For this exercise I calculated the mean nearest-neighbour distance and density of states near the Fermi level of 13 crystals that contain thallium with PBE, running the unnamed code, and collected the results in the table below. Unlike the other columns, the mean atomic mass needs no calculation beyond the formula.

```
crystal	structure	mean nearest-neighbour distance (Å)	mean atomic mass (u)	DOS within 0.2 eV of the Fermi level (states/eV per atom)
Tl5BiSb4	I-4m2	2.954	171.8	0.20
In3TlBi3Sb	Amm2	3.163	162.2	0.32
TlPt5Pb	P4/mmm	2.838	198.1	0.45
GaTl6Sb	P-6m2	3.326	177.2	0.46
La3Ga2In3Tl	P-6	3.028	122.8	0.61
Tl2Ru	I4_1/amd	2.693	169.9	0.67
La3Ga2TlPd3	P-6	2.914	120.0	0.74
La2MgTlAg4	P4/mmm	3.134	117.2	0.75
Mn2GaTlCo4	R-3m	2.446	77.5	0.77
GaTlCo4Re2	R-3m	2.463	110.3	0.96
Cr2Tl	I4/mmm	2.572	102.8	0.97
Tl2WCl6	Fm-3m	2.640	89.5	1.21
La3Tl	Cu3Au type	3.595	155.3	1.50
```

Of all entries, La3Tl has the highest density of states near the Fermi level, at 1.50 states/eV per atom, and Tl5BiSb4 the lowest, at 0.20 states/eV per atom. As a rule, where the density of states near the Fermi level is higher, the mean atomic mass is lower. Compare La3Tl with Mn2GaTlCo4: with density of states near the Fermi level values of 1.50 states/eV per atom and 0.77 states/eV per atom, the density of states near the Fermi level of La3Tl is higher. Its mean atomic mass, however, is higher, at 155.3 u against 77.5 u. Another pair that breaks the pattern is TlPt5Pb and Tl5BiSb4. Of the two, TlPt5Pb has the higher density of states near the Fermi level (0.45 states/eV per atom against 0.20 states/eV per atom), but its mean atomic mass of 198.1 u is higher than the 171.8 u found for Tl5BiSb4. The 3 crystals that contain antimony have a mean density of states near the Fermi level of 0.33 states/eV per atom. For the others the mean is 0.86 states/eV per atom.